## Values of electron affinity, minimum direct gap and ionisation energy for a set of films that contain phosphorus

Each row of the table is one of 6 films that contain phosphorus. The electron affinity, minimum direct gap and ionisation energy are given for each. The calculations used PBEsol+D3(BJ) and were run in PySCF. Keep in mind where the structures come from. They were relaxed earlier with PBEsol.

| crystal | crystal structure | film | electron affinity (eV) | minimum direct gap (eV) | ionisation energy (eV) |
|---|---|---|---|---|---|
| InP(110) | zinc blende | 8.3 Å | 3.98 | 1.30 | 5.249 |
| Al2In3As2P3(11-20) | R3m | 8.2 Å | 4.17 | 1.52 | 5.410 |
| Al2AsP(11-20) | R3m | 17.7 Å | 4.50 | 1.35 | 5.384 |
| AlP(110) | zinc blende | 11.6 Å | 4.78 | 1.59 | 5.937 |
| Al3In2P5(11-20) | R3m | 6.0 Å | 5.04 | 0.53 | 5.551 |
| AlGa2P3(100) | I-4m2 | 5.8 Å | 5.19 | 0.59 | 5.512 |

- There is a trend here. As the electron affinity goes up, the ionisation energy tends to go up too. Expect some exceptions.
- Here is a case that breaks the rule. AlGa2P3(100) has an electron affinity of 5.19 eV, AlP(110) one of 4.78 eV. So the electron affinity is larger for AlGa2P3(100). Its ionisation energy is 5.512 eV, though, and that is lower than 5.937 eV for AlP(110).
- Split the table in two. The 3 crystals that contain indium have a mean ionisation energy of 5.403 eV. The others have a mean of 5.611 eV.